Crystals that contain cobalt compared by net spin moments per atom

Calculations with TPSS, run in VASP 6.6.1, provide the net spin moments per atom of the 16 crystals that contain cobalt in the table below. Before these calculations, the crystal structures were relaxed with PBE. We take the mean atomic mass from the chemical formula. No calculation is needed for it.

| crystal | structure | mean atomic mass (u) | net moment per atom (μB) |
|---|---|---|---|
| BaSrCoNiO5 | Pmmm | 47 | 0.48 |
| Mn6Co2CN | P4/mmm | 47 | 1.92 |
| CoSn3 | P4_2/mnm | 104 | 0.22 |
| FeCo | P2_1/m | 57 | 2.20 |
| MnFe6Co | P4/mmm | 56 | 2.04 |
| FeCo2Si | Heusler | 50 | 1.40 |
| SrCo2P2 | I4/mmm | 53 | 0.16 |
| FeCo2Pd | P4mm | 70 | 1.65 |
| NbCo6Mo | P4/mmm | 68 | 0.26 |
| Co3Pd | Cmmm | 71 | 1.42 |
| FeCo | Cmmm | 57 | 2.20 |
| SrCo2AsP | P4/mmm | 62 | 0.17 |
| FeCoB2 | Pmn2_1 | 34 | 0.28 |
| CoRu | P2/m | 80 | 0.51 |
| ZnCoO2 | P3m1 | 39 | 0.75 |
| Fe3CoNi4Pt4 | Pmm2 | 103 | 1.27 |

The net spin moment per atom does not follow the mean atomic mass in any clear way here. The 3 crystals that contain strontium have a mean net spin moment per atom of 0.27 μB, the others a mean of 1.24 μB.